### Computed band gap, effective hole mass, effective electron mass and formation energy of selected crystals that contain zirconium

The table below gives the band gap, effective hole mass, effective electron mass and formation energy of 13 crystals that contain zirconium, all calculated with PBE+D3(BJ) in the unnamed code.

| crystal | structure | band gap (eV) | hole mass (mₑ) | electron mass (mₑ) | formation energy (eV/atom) |
|---|---|---|---|---|---|
| ZrHf2SnO8 | I-42m | 3.7 | 1.549 | 0.9 | −3.011 |
| ZrPtS4 | P-1 | 0.9 | 0.843 | 0.9 | −1.006 |
| Zr2CdHgP3Cl3 | Cm | 0.5 | 0.649 | 0.4 | −0.722 |
| ZrSn2SeS5 | P3m1 | 0.6 | 0.623 | 0.6 | −0.886 |
| ZrHf2PtS8 | P-1 | 0.5 | 0.622 | 0.5 | −1.302 |
| Zr3Hf4TiS16 | P-3m1 | 0.4 | 0.607 | 0.6 | −1.642 |
| ZrHfSn2S8 | Pm | 0.8 | 0.595 | 0.7 | −1.086 |
| ZrPtS4 | C2/m | 0.8 | 0.593 | 0.9 | −0.987 |
| Zr4Se3S5 | Cm | 0.4 | 0.541 | 0.5 | −1.550 |
| Zr4Se3S5 | Pm | 0.4 | 0.382 | 0.6 | −1.551 |
| ZrSeS | P3m1 | 0.4 | 0.356 | 0.5 | −1.513 |
| Zr2SeS3 | P3m1 | 0.4 | 0.297 | 0.6 | −1.594 |
| ZrHf3Se3S5 | Cm | 0.4 | 0.263 | 0.5 | −1.551 |

Crystals with a larger band gap tend to have a larger effective hole mass as well, although the relation is not strict. One exception is ZrHfSn2S8: its band gap of 0.8 eV is larger than the 0.5 eV of Zr2CdHgP3Cl3, but its effective hole mass, 0.595 mₑ, is smaller than that of Zr2CdHgP3Cl3, 0.649 mₑ.